For 7 crystals of space group I4_1/amd, the maximum atomic spin moment and volume per atom were calculated with PBE+U, using VASP, and are collected in the table. Unlike the other columns, the mean atomic mass follows from the formula alone.

```json
[
  {"crystal": "GdCo9Ge2", "mean atomic mass (u)": 69.41, "max. spin moment of an atom (μB)": 7.00, "volume per atom (Å³)": 12.78},
  {"crystal": "EuCo9Sn2", "mean atomic mass (u)": 76.65, "max. spin moment of an atom (μB)": 6.70, "volume per atom (Å³)": 14.40},
  {"crystal": "EuCo9Ge2", "mean atomic mass (u)": 68.97, "max. spin moment of an atom (μB)": 6.69, "volume per atom (Å³)": 13.01},
  {"crystal": "EuCo9Si2", "mean atomic mass (u)": 61.54, "max. spin moment of an atom (μB)": 6.67, "volume per atom (Å³)": 12.45},
  {"crystal": "MgCr2O4", "mean atomic mass (u)": 27.47, "max. spin moment of an atom (μB)": 2.93, "volume per atom (Å³)": 10.85},
  {"crystal": "Zn2Co2OF6", "mean atomic mass (u)": 34.42, "max. spin moment of an atom (μB)": 2.78, "volume per atom (Å³)": 11.69},
  {"crystal": "MgNi2O4", "mean atomic mass (u)": 29.38, "max. spin moment of an atom (μB)": 1.17, "volume per atom (Å³)": 10.26}
]
```

The largest maximum atomic spin moment in the table is found for GdCo9Ge2 (7.00 μB), the smallest for MgNi2O4 (1.17 μB). In general, the maximum atomic spin moment is larger where the volume per atom is larger.

One exception is given by EuCo9Sn2 and GdCo9Ge2, with values of volume per atom of 14.40 Å³ and 12.78 Å³ and values of maximum atomic spin moment of 6.70 μB and 7.00 μB. Here the crystal with the larger volume per atom, EuCo9Sn2, has the smaller maximum atomic spin moment. The 3 crystals that contain oxygen have a mean maximum atomic spin moment of 2.29 μB, against 6.77 μB for the remaining crystals.